### Mean nearest-neighbour distance, effective electron mass, minimum direct gap and density of crystals of space group R3m

For this table I ran SIESTA with PBE on 11 crystals of space group R3m and took their mean nearest-neighbour distance, effective electron mass, minimum direct gap and density from the output.

```
crystal      mean nearest-neighbour distance (Å)  electron mass (mₑ)  minimum direct gap (eV)  density (g/cm³)
Ge2SnN4                                    2.025               0.086                    0.373            6.453
ZnAlInO4                                   1.975               0.244                    1.843            5.487
GeSnN2                                     1.987               0.275                    1.369            5.125
Cd7Se2S5                                   2.598               0.099                    0.666            4.774
Ga3AlAs4                                   2.501               0.024                    0.345            4.606
BaCO3                                      1.600               0.881                    4.582            4.184
MgCd4S5                                    2.532               0.156                    1.454            4.161
Ga5In2P7                                   2.421               0.079                    0.797            4.128
Mg2Be2TeSe3                                2.419               0.192                    1.192            3.720
MgZn4S5                                    2.382               0.183                    2.313            3.504
K4ZnSbAs                                   3.036               0.233                    0.832            2.447
```

- Where the minimum direct gap is larger, the effective electron mass is mostly larger as well.
- One case that goes against this is MgCd4S5 and K4ZnSbAs: MgCd4S5 has the larger minimum direct gap of the two (1.454 eV against 0.832 eV), yet its effective electron mass of 0.156 mₑ is smaller than the 0.233 mₑ of K4ZnSbAs.
- Of all the crystals here, BaCO3 has the largest minimum direct gap, 4.582 eV, and Ga3AlAs4 the smallest minimum direct gap, 0.345 eV.

Keep in mind that a calculation like this does not show whether each crystal can be made, and a few exist only on paper.